Crystals of the CsCl type: Drude plasma energy and Young's modulus

The table below lists the Drude plasma energy and Young's modulus of 13 crystals of the CsCl type, all calculated with PBE in VASP.

| crystal | Drude plasma energy (eV) | Young's modulus (GPa) |
|---|---|---|
| TiRu | 4.73 | 279.24 |
| AlRu | 7.72 | 273.91 |
| HfRu | 4.18 | 253.56 |
| BeNi | 6.44 | 235.97 |
| ZrRu | 4.69 | 209.67 |
| AlNi | 7.17 | 187.25 |
| BePd | 7.05 | 173.30 |
| ScRu | 7.31 | 145.51 |
| ScAl | 3.51 | 102.24 |
| MnZn | 4.10 | 90.31 |
| LuMg | 4.74 | 64.61 |
| CdAg | 8.96 | 46.09 |
| CaLi | 5.38 | 22.39 |

At the top end of the Drude plasma energy range sits CdAg with 8.96 eV, and at the bottom end sits ScAl with 3.51 eV. Knowing the Drude plasma energy of a crystal in this set tells you little about its Young's modulus.